Table of mean nearest-neighbour distance and density for 9 crystals of space group Cm. The calculations were done in VASP 6.6.1 with PBEsol. The mean atomic mass is not a calculated result. It follows directly from the formula.

| crystal | mean atomic mass (u) | mean nearest-neighbour distance (Å) | density (g/cm³) |
|---|---|---|---|
| Zr2HfMoN4 | 64.1 | 2.230 | 9.28 |
| Hg10TeSe8S | 139.9 | 2.644 | 7.96 |
| BaNi2GeAs | 80.5 | 2.518 | 6.83 |
| Ba3ZrAl2O8 | 48.9 | 2.049 | 6.13 |
| In4Te2SeS | 103.2 | 2.775 | 6.08 |
| Cd7HgS8 | 77.7 | 2.526 | 5.18 |
| Ga3In3Sb2P4 | 76.8 | 2.453 | 5.02 |
| AlGa7As6P2 | 64.2 | 2.407 | 4.83 |
| AlGa2InP3N | 48.5 | 2.160 | 4.31 |

In4Te2SeS comes out with the largest mean nearest-neighbour distance, 2.775 Å. The smallest mean nearest-neighbour distance belongs to Ba3ZrAl2O8, at 2.049 Å. Mean atomic mass and mean nearest-neighbour distance tend to go up together here: where the mean atomic mass is higher, the mean nearest-neighbour distance is mostly larger as well. Compare Hg10TeSe8S with In4Te2SeS: mean atomic mass is 139.9 u and 103.2 u, mean nearest-neighbour distance is 2.644 Å and 2.775 Å. So Hg10TeSe8S has the higher mean atomic mass but the smaller mean nearest-neighbour distance.